Results for films that contain tungsten: density of states near the Fermi level and work function

This table gives calculated values, not measured ones: the density of states near the Fermi level and work function of 16 films that contain tungsten, obtained with PBEsol in GPAW.

| crystal | crystal structure | film | DOS within 0.2 eV of the Fermi level (states/eV per atom) | work function (eV) |
|---|---|---|---|---|
| WO2(100) | – | 10 Å, O at the surface | 0.38 | 5.966 |
| NiPtW(010) | Imm2 | 3.8 Å | 1.36 | 5.336 |
| VW2Si6(110) | Immm | 8.8 Å | 0.56 | 5.035 |
| HfNi4W(100) | – | 8 Å, Ni at the surface | 0.92 | 4.991 |
| RuWMo(010) | – | 9 Å, Ru at the surface | 1.17 | 4.917 |
| TaW(010) | Cmmm | 13.7 Å | 0.82 | 4.875 |
| TaWMo(010) | – | 9 Å, Ta at the surface | 0.67 | 4.857 |
| RuW3Mo(100) | – | 13 Å, Ru at the surface | 0.92 | 4.720 |
| Ga5W2(100) | – | 14 Å, Ga at the surface | 0.54 | 4.670 |
| ReW3(0001) | R-3m | 3.6 Å | 1.24 | 4.491 |
| W2Mo(10-10) | CdI2 type | 7.7 Å | 0.89 | 4.479 |
| W3P2N(11-20) | – | 10 Å, N at the surface | 0.78 | 4.301 |
| CuW(100) | P4/nmm | 9.5 Å | 0.59 | 4.111 |
| W3Mo2(001) | C2/m | 5.0 Å | 0.98 | 3.925 |
| Nb2W3Si10(110) | – | 11 Å, Nb at the surface | 0.42 | 3.763 |
| NbWMo2(001) | – | 10 Å, Nb at the surface | 0.67 | 3.720 |

Sorting by work function leaves the density of states near the Fermi level without a recognizable pattern. NbWMo2(001) marks the lower end of the work function values with 3.720 eV, and WO2(100) the upper end with 5.966 eV.